For 10 point defects in crystals that contain zirconium, the distance to the site's neighbours and change in volume per atom were calculated with PET-OMat-S+D3(BJ) in UPET 0.3.1 and are given in the table.

```
crystal     crystal structure                      defect  mean distance to neighbours (Å)  change in volume (%)
ZrSnSe4                 P-3m1                    11.1% In                           2.7817                 0.279
ZrHfO4                 Pmn2_1  Ti-doped, cell of 24 atoms                           1.9993                -2.420
ZrHf2Se3S3               P3m1  Sb-doped, cell of 36 atoms                           2.9257                 0.073
ZrHfSi2O8                 I-4   B-doped, cell of 24 atoms                           1.5173                -2.148
Zr2HfTiO8               I-42m   H-doped, cell of 24 atoms                           1.9054                -0.877
Zr2SeS3                  P3m1  Cl-doped, cell of 24 atoms                           2.6779                -0.515
ZrTiPb2O6                P4mm  In-doped, cell of 30 atoms                           2.3332                -0.138
ZrSn3Se4S4               P3m1  Sb-doped, cell of 36 atoms                           2.8942                 1.764
Zr3HfO8                  Pmm2  Nb-doped, cell of 24 atoms                           1.9992                -1.118
ZrTiO4                  I-4m2  In-doped, cell of 30 atoms                           2.1485                 3.053
```

Among the crystals listed, the change in volume per atom is largest for In-doped ZrTiO4 at 3.053 % and smallest for Ti-doped ZrHfO4 at -2.420 %. Crystals with a larger distance to the site's neighbours tend to have a larger change in volume per atom as well. Sb-doped ZrHf2Se3S3 does not follow this tendency. Compared with In-doped ZrTiO4, it has the larger distance to the site's neighbours (2.9257 Å against 2.1485 Å), but the smaller change in volume per atom (0.073 % against 3.053 %). Ti-doped ZrHfO4 and H-doped Zr2HfTiO8 also run counter to the tendency, since for Ti-doped ZrHfO4 a larger distance to the site's neighbours (1.9993 Å vs. 1.9054 Å for H-doped Zr2HfTiO8) is accompanied by a smaller change in volume per atom (-2.420 % vs. -0.877 % for H-doped Zr2HfTiO8). For the 5 crystals that contain hafnium, the change in volume per atom averages -1.298 %. The remaining crystals average 0.889 %.